Crystals of space group I-42d and their effective hole mass, minimum direct gap and mean nearest-neighbour distance

This table presents the effective hole mass, minimum direct gap and mean nearest-neighbour distance of 14 crystals of space group I-42d. The values were computed with PBEsol using VASP.

```
crystal,hole mass (mₑ),minimum direct gap (eV),mean nearest-neighbour distance (Å)
ZnBeO2,1.02,2.713,1.7383
NaGaTe2,0.36,1.422,2.7370
AlCuTe2,0.23,1.146,2.5743
CuBTe2,0.21,1.096,2.3462
GeSe2,0.38,1.584,2.3767
KGaS2,0.73,2.576,2.4890
GaInN2,0.16,0.420,2.0057
Al2GeSe,0.52,1.295,2.4586
ZnBeS2,0.59,2.981,2.1583
NaGaSe2,0.45,1.737,2.5283
NaGaS2,0.62,2.613,2.3982
ZnSiAs2,0.14,1.031,2.3879
InAlSb2,0.09,0.544,2.7090
AlInP2,0.26,1.570,2.4125
```

The mean nearest-neighbour distance ranges from 1.7383 Å for ZnBeO2 to 2.7370 Å for NaGaTe2. Knowing the minimum direct gap of a crystal in the table gives little indication of its mean nearest-neighbour distance. A steady rise in the mean nearest-neighbour distance is seen down the group in the series NaGaS2 2.3982 Å, NaGaSe2 2.5283 Å, NaGaTe2 2.7370 Å.